Using VASP with PBE+U, we computed the formation energy, lattice parameter a and net spin moment per atom of 6 crystals of space group Fm-3m that contain silicon. The table gives the values.

| crystal | formation energy (eV/atom) | a (Å) | net moment per atom (μB) |
|---|---|---|---|
| Eu6Mg23Si | -0.087 | 14.831 | 0.000 |
| Eu6Zn15Al8Si | -0.158 | 13.322 | 0.000 |
| Eu3Pd20Si6 | -0.699 | 12.428 | 0.724 |
| MnIn6Si2O9 | -1.936 | 10.190 | 0.167 |
| Eu6Zn23Si | -0.182 | 13.289 | 0.000 |
| Eu6Ni16Si7 | -0.361 | 11.931 | 1.527 |

The lattice parameter a was largest for Eu6Mg23Si (14.831 Å) and smallest for MnIn6Si2O9 (10.190 Å). On the whole, the lattice parameter a tended to be larger where the formation energy was higher. An exception to this was found in Eu6Ni16Si7 compared with Eu3Pd20Si6: -0.361 eV/atom against -0.699 eV/atom for the formation energy, which is higher for Eu6Ni16Si7, but 11.931 Å against 12.428 Å for the lattice parameter a, which is smaller for Eu6Ni16Si7.